Crystals of space group Pna2_1 that contain nitrogen: calculated minimum direct gap, lattice parameter b and lattice parameter a

Below are 9 crystals of space group Pna2_1 that contain nitrogen with their minimum direct gap, lattice parameter b and lattice parameter a, as calculated using the unnamed plane-wave code with r2SCAN.

| crystal | minimum direct gap (eV) | b (Å) | a (Å) |
|---|---|---|---|
| MgGeN2 | 3.35 | 6.606 | 5.4975 |
| BeSiN2 | 5.96 | 5.741 | 4.9706 |
| CdSiN2 | 2.51 | 6.715 | 5.3792 |
| ZnGeN2 | 2.30 | 6.425 | 5.4466 |
| MnSiN2 | 2.73 | 6.444 | 5.2355 |
| ScAlN2 | 3.47 | 6.757 | 5.7569 |
| ZnSiN2 | 4.15 | 6.253 | 5.2346 |
| CdGeN2 | 1.46 | 6.892 | 5.6130 |
| MgSiN2 | 5.18 | 6.453 | 5.2719 |

As a general tendency, a larger lattice parameter b goes with a larger lattice parameter a in this table. Against the tendency, MgSiN2 shows a larger lattice parameter b than ZnGeN2 (6.453 Å vs. 6.425 Å), while its lattice parameter a is smaller (5.2719 Å vs. 5.4466 Å).